The table lists the density, Young's modulus, elastic constant C12 and elastic constant C33 of 10 crystals that contain vanadium, calculated with PET-OMat-S in UPET.

```
crystal    structure  density (g/cm³)  Young's modulus (GPa)  C12 (GPa)  C33 (GPa)
KVS2             R3m            3.064                     38       63.0     105.73
VCrN2         P4/mmm            6.208                    304      237.6     537.63
VW2Si3Ge3       I4mm            9.303                    320      131.4     373.83
Sr2ScVO6      P4/mmm            4.749                    216       71.0     285.72
TaVCo2        P4/mmm           11.106                    180      148.9     288.09
Hf2V4C5         R-3m            8.088                    242      191.6     318.39
Li2NbVO6          R3            4.040                    103       58.9     188.41
VAlC2            R3m            3.530                    151      131.0     254.19
ZrV2H4        I4_1/a            5.578                    167      138.1     242.83
V3NiSi4           R3            5.208                    204      116.0     257.39
```

Crystals with a higher elastic constant C12 tend to have a higher elastic constant C33 as well. A departure from this pattern appears for ZrV2H4 and Sr2ScVO6. The elastic constant C12 is higher for ZrV2H4 (138.1 GPa) than for Sr2ScVO6 (71.0 GPa), yet the elastic constant C33 is lower for ZrV2H4 (242.83 GPa) than for Sr2ScVO6 (285.72 GPa). The elastic constant C12 is highest for VCrN2 and lowest for Li2NbVO6.